We calculated shear modulus, transverse speed of sound and elastic constant C33 for 18 crystals of space group R-3m that contain carbon. The runs used PBEsol in the unnamed plane-wave code. Results are in the table.

```
crystal    shear modulus (GPa)  transverse speed of sound (km/s)  C33 (GPa)
Gd2C                      24.2                             1.743      69.23
Lu2C                      39.1                             1.971     128.88
ThGa2C                    39.3                             2.142     114.13
ZnCdC2N4                  24.1                             2.299     336.04
MgSn3C4N8                 24.9                             2.534     192.92
In4C3                     55.9                             2.820     166.75
Hf2GaC                    97.4                             2.910     251.60
V2GaC                     97.6                             3.871     319.67
TaAlC2                   149.4                             4.002     468.48
YTaC2                    161.9                             4.127     433.87
Ti2GaC                   100.4                             4.260     273.15
TaSiC2                   183.7                             4.287     580.02
TaNb3C4                  221.1                             4.804     563.86
NbAlC2                   139.3                             4.910     444.55
Zr3NbC2N2                184.4                             5.008     477.34
ScNbC2                   172.8                             5.431     435.69
VAlC2                    153.0                             5.721     460.25
SiC4                     271.2                             8.985     830.23
```

The shear modulus ranges from 24.1 GPa for ZnCdC2N4 to 271.2 GPa for SiC4. The trend is positive. Crystals whose shear modulus is higher usually show a higher transverse speed of sound. Compare TaNb3C4 and VAlC2. Shear modulus: 221.1 GPa and 153.0 GPa. Transverse speed of sound: 4.804 km/s and 5.721 km/s. So TaNb3C4 has the higher shear modulus but the lower transverse speed of sound. The series VAlC2 153.0 GPa, NbAlC2 139.3 GPa, TaAlC2 149.4 GPa replaces one element by the next one down its group. The shear modulus rises at some steps and falls at others. The 4 crystals that contain niobium have a mean shear modulus of 179.4 GPa. The others average 101.6 GPa.